Listed here are 7 crystals that contain arsenic together with their density and formation energy, as calculated in UPET at the PET-OMAD-S level. The mean atomic mass column is derived from the formula, not from the calculations.

```
crystal      structure  density (g/cm³)  mean atomic mass (u)  formation energy (eV/atom)
AlInBiAs           R3m            5.899                 106.4                     -0.0653
TlBAsP             R3m            6.758                  80.3                      0.3390
CuGe2As3            Cc            5.500                  72.3                     -0.0169
Al8Bi2SbAs5      I-42m            4.573                  70.6                     -0.2183
Al2In4As3P3       Pmm2            4.614                  69.2                     -0.2841
Ba3AsPS8          P3m1            3.897                  59.6                     -1.2001
CaMg2SbAs        P-3m1            3.750                  57.1                     -0.8210
```

The highest formation energy here belongs to TlBAsP (0.3390 eV/atom), and the lowest to Ba3AsPS8 (-1.2001 eV/atom). Crystals with a higher density generally have a higher formation energy as well, though not without exception. The tendency does not hold for AlInBiAs and CuGe2As3. Although AlInBiAs has a higher density (5.899 g/cm³, against 5.500 g/cm³ for CuGe2As3), its formation energy of -0.0653 eV/atom is lower than the -0.0169 eV/atom of CuGe2As3.